Data for point defects in crystals that contain gallium: gap between filled and empty levels, change in volume per atom, distance to the site's neighbours and maximum atomic spin moment

Values of gap between filled and empty levels, change in volume per atom, distance to the site's neighbours and maximum atomic spin moment are given for 9 point defects in crystals that contain gallium. They were obtained from r2SCAN+rVV10 calculations run in the unnamed code.

| crystal | crystal structure | defect | gap between filled and empty levels (eV) | change in volume (%) | mean distance to neighbours (Å) | max. spin moment of an atom (μB) |
|---|---|---|---|---|---|---|
| Al2GaAsP2 | I-4m2 | 10% Pb | 0.22 | 2.69 | 2.71 | 0.1 |
| GaInO3 | P6_3/mmc | 16.7% Pb | 0.00 | 2.06 | 2.33 | 0.2 |
| GaCuSe2 | I-42d | Ru-doped, cell of 40 atoms | 0.37 | 0.80 | 2.48 | 1.9 |
| NbGaO4 | C2/m | 16.7% Zn | 0.40 | 0.60 | 2.04 | 0.2 |
| GaN | zinc blende | 12.5% Cr | 0.00 | 0.58 | 1.95 | 2.5 |
| AlGa2In3N6 | P3m1 | Fe-doped, cell of 36 atoms | 0.38 | 0.19 | 2.01 | 3.6 |
| ZnAlGaO4 | Imma | Li-doped, cell of 28 atoms | 0.00 | -0.60 | 1.96 | 0.1 |
| GaP | zinc blende | Co-doped, cell of 54 atoms | 0.00 | -0.62 | 2.26 | 1.8 |
| Ga2O3 | C2/m | 8.33% Ni | 0.68 | -0.72 | 1.97 | 0.9 |

The maximum atomic spin moment does not follow the gap between filled and empty levels in any consistent way here.